Here are 11 point defects in crystals that contain tungsten, each with its change in volume per atom and distance to the site's neighbours. The numbers come from calculations with PBE, run in SIESTA 5.4.2.

| crystal | crystal structure | defect | change in volume (%) | mean distance to neighbours (Å) |
|---|---|---|---|---|
| HfWO5 | Pm | 10% N, +2% biaxial strain in the (100) plane | 0.4 | 1.9188 |
| TiWO5 | Pmn2_1 | 10% N | -0.3 | 1.8862 |
| W | bcc | 12.5% Mo | -0.2 | 2.7574 |
| ReWO6 | P4/mmm | V-doped, cell of 32 atoms | -1.2 | 1.8943 |
| WSi2 | I4/mmm | 25% Sn, +2% biaxial strain in the (001) plane | 7.5 | 2.7570 |
| Ti3WO8 | Cmmm | Hf-doped, cell of 24 atoms | 2.3 | 2.0864 |
| WO3 | P4/ncc | 25% V | -0.2 | 1.8168 |
| WGe | P2_13 | 25% P | -2.2 | 2.8538 |
| RuWO4 | Cmmm | 12.5% P | 10.2 | 2.2641 |
| WMoO6 | P4/mmm | V-doped, cell of 32 atoms | -1.1 | 1.8839 |
| VWN2 | Pmm2 | 25% Sn | 4.1 | 2.3100 |

The distance to the site's neighbours is largest for WGe with 25% P (2.8538 Å) and smallest for WO3 with 25% V (1.8168 Å). There is no clear link between the distance to the site's neighbours and the change in volume per atom in these crystals.